Listed here are 10 crystals of space group Pmm2 together with their formation energy and density, each obtained from an r2SCAN calculation in VASP 6.6.1.

```
crystal,formation energy (eV/atom),density (g/cm³)
ScNbPb2O6,-2.5511,7.7
TiPbBi2O6,-1.7833,7.5
Zn4TeSe2S,-0.7848,5.2
Ta3NbSe10,-0.4858,6.5
Ti3NbSi2Ge2,-0.4044,5.8
ZrTaSiGe,-0.3408,8.9
ZrTa2WSi4,-0.2063,9.6
VWSiC,-0.0713,9.1
In12CuAg2Au,-0.0294,7.9
CuPtW2,0.0583,17.7
```

The density ranges from 5.2 g/cm³ for Zn4TeSe2S to 17.7 g/cm³ for CuPtW2. Where the density is higher, the formation energy is mostly higher as well. For ScNbPb2O6 (density 7.7 g/cm³, formation energy -2.5511 eV/atom) and Ti3NbSi2Ge2 (density 5.8 g/cm³, formation energy -0.4044 eV/atom), the tendency fails: the higher density belongs to ScNbPb2O6, yet its formation energy is lower. Among the 3 crystals that contain tungsten, the density averages 12.1 g/cm³, while the others average 7.1 g/cm³.